Computed densities of states near the Fermi level for a set of crystals that contain boron

The table below lists the densities of states near the Fermi level of 9 crystals that contain boron, as calculated with LDA in SIESTA 5.4.2. The geometries were taken from an earlier relaxation with PBE. Mean atomic masses were derived from the formulas and are not outputs of the calculations.

```
crystal,structure,mean atomic mass (u),DOS within 0.2 eV of the Fermi level (states/eV per atom)
CoRuB,Fmmm,57,1.052
FeCoNi2B2,Fmm2,42,0.979
FeCoB,Fmmm,42,0.868
Ni2B,I4/mcm,43,0.629
Re3B,Cmcm,142,0.570
Sc3CoBC3,Cm,30,0.456
ZrRh3B2,P6/mmm,70,0.395
CrWB8,C2/m,32,0.116
B5Sb3N2,Imm2,45,0.100
```

No tendency linking the mean atomic mass to the density of states near the Fermi level could be identified from these data. A mean density of states near the Fermi level of 0.839 states/eV per atom is obtained for the 4 crystals that contain cobalt, compared with 0.362 states/eV per atom for the others.